The table lists the band gap, shear modulus and maximum zone-centre phonon frequency without LO shift of 9 crystals that contain lead, calculated with GFN1-xTB in tblite.

```
crystal     structure  band gap (eV)  shear modulus (GPa)  max. phonon at Γ, no LO shift (cm⁻¹)
Si2PbN4        P2_1/m            1.0                44.14                                930.19
Si5Ge5PbC          Cm            0.0                38.96                                735.21
Si5Ge2Pb          R3m            0.0                25.79                                443.12
Ge11Pb           P3m1            0.0                25.10                                229.02
Si2PbN4            Pm            0.8                56.92                                860.11
Mo6PbSe4S4        P-1            0.0                27.46                                345.94
Si2PbN4          Imma            0.6               129.44                                721.11
Si3PbC4          Pmm2            1.8               112.90                                808.37
Ge15Pb           P3m1            0.0                26.85                                234.07
```

Band gap and shear modulus mostly rise together: a larger band gap usually means a higher shear modulus. An exception: the band gap of Si2PbN4 (P2_1/m) is larger than that of Si2PbN4 (Imma) (1.0 eV against 0.6 eV), but its shear modulus is lower (44.14 GPa against 129.44 GPa). For the 4 crystals that contain germanium, the shear modulus averages 29.18 GPa. For the remaining crystals it averages 74.17 GPa. Shear modulus: maximum 129.44 GPa (Si2PbN4 (Imma)), minimum 25.10 GPa (Ge11Pb).